### Transverse speed of sound, shear modulus and longitudinal speed of sound across a set of crystals of space group Imma

This update covers 18 crystals of space group Imma, with the transverse speed of sound, shear modulus and longitudinal speed of sound of each calculated with PBEsol in the unnamed code.

<table>
<tr><th>crystal</th><th>transverse speed of sound (km/s)</th><th>shear modulus (GPa)</th><th>longitudinal speed of sound (km/s)</th></tr>
<tr><td>Ge2SnN4</td><td>4.48</td><td>138</td><td>7.5</td></tr>
<tr><td>NbCrN2</td><td>4.27</td><td>136</td><td>8.0</td></tr>
<tr><td>AlCuW</td><td>3.40</td><td>132</td><td>5.9</td></tr>
<tr><td>ScInN2</td><td>4.20</td><td>116</td><td>7.3</td></tr>
<tr><td>TaAlCu</td><td>3.29</td><td>115</td><td>5.6</td></tr>
<tr><td>LiPTeO6</td><td>5.15</td><td>110</td><td>8.4</td></tr>
<tr><td>ZnAlGaO4</td><td>4.12</td><td>92</td><td>7.6</td></tr>
<tr><td>ScZnAlO4</td><td>4.36</td><td>86</td><td>8.0</td></tr>
<tr><td>ZnAlInO4</td><td>3.67</td><td>78</td><td>6.8</td></tr>
<tr><td>InRuPb</td><td>1.88</td><td>38</td><td>3.8</td></tr>
<tr><td>Sn3PbSeS3</td><td>2.27</td><td>32</td><td>4.1</td></tr>
<tr><td>PtSnS4</td><td>2.27</td><td>29</td><td>3.9</td></tr>
<tr><td>MgZnSiS4</td><td>2.94</td><td>27</td><td>6.1</td></tr>
<tr><td>MgZnGeS4</td><td>2.59</td><td>24</td><td>5.5</td></tr>
<tr><td>Ca3GeS</td><td>2.53</td><td>17</td><td>4.9</td></tr>
<tr><td>Ca3SiS</td><td>2.81</td><td>17</td><td>5.4</td></tr>
<tr><td>LiInTe2</td><td>1.60</td><td>15</td><td>3.2</td></tr>
<tr><td>PtSnTe4</td><td>1.33</td><td>13</td><td>2.4</td></tr>
</table>

At the top end of the longitudinal speed of sound column is LiPTeO6 (8.4 km/s), and at the bottom end is PtSnTe4 (2.4 km/s). As a rough rule here, the higher the transverse speed of sound, the higher the longitudinal speed of sound.

Ge2SnN4 and NbCrN2 go against this. The transverse speed of sound of Ge2SnN4 is higher (4.48 km/s versus 4.27 km/s), but its longitudinal speed of sound, 7.5 km/s, is lower than the 8.0 km/s of NbCrN2. The mean longitudinal speed of sound is 7.7 km/s among the 4 crystals that contain oxygen and 5.3 km/s among those that don't.